## Silicon vacancies in crystals that contain silicon, with density of states near the Fermi level and defect formation energy

Given below are density of states near the Fermi level and defect formation energy of 10 silicon vacancies in crystals that contain silicon, as calculated with PBE using Quantum ESPRESSO 7.5.

\begin{tabular}{lrrrr}
\hline
crystal & crystal structure & defect & DOS within 0.4 eV of the Fermi level (states/eV per atom) & defect formation energy (eV) \\
\hline
SrSi2 & I4\_1/amd & Si vacancy, cell of 29 atoms & 0.34 & 0.1 \\
PdPtSi2 & Pmn2\_1 & Si vacancy (site 1 of 2), cell of 31 atoms & 0.26 & 0.9 \\
W3Si5Ge & Cm & Si vacancy (site 1 of 5), cell of 26 atoms & 0.33 & 2.5 \\
TiMoSi2 & Pmn2\_1 & Si vacancy (next to 3 Mo, 2 Si and 4 Ti), cell of 31 atoms & 0.65 & 2.1 \\
Pd2Si & P-62m & Si vacancy (site 1 of 2), cell of 26 atoms & 0.34 & 0.3 \\
TaSi2 & P6\_422 & Si vacancy, cell of 26 atoms & 0.31 & 2.1 \\
WSi2 & I4/mmm & Si vacancy, cell of 26 atoms & 0.34 & 2.5 \\
Si2Ge3C3 & P3m1 & Si vacancy (site 2 of 2), cell of 31 atoms & 0.14 & -0.1 \\
W2Si3Ge & Amm2 & Si vacancy (next to 5 Si and 5 W), cell of 35 atoms & 0.30 & 2.3 \\
TaWSi4 & C2/m & Si vacancy (next to 5 Si, 2 Ta and 3 W), cell of 35 atoms & 0.33 & 2.8 \\
\hline
\end{tabular}

The Si vacancy in TaWSi4 has the highest defect formation energy in the table, at 2.8 eV. The Si vacancy in Si2Ge3C3 has the lowest, at -0.1 eV. The defect formation energy and the density of states near the Fermi level vary independently of each other in this set, as far as can be seen. Averaged over the 4 crystals that contain tungsten, the defect formation energy is 2.5 eV. Over the remaining crystals it is 0.9 eV.

Only neutral defects are treated, and their energies refer to atoms exchanged with the pure elements.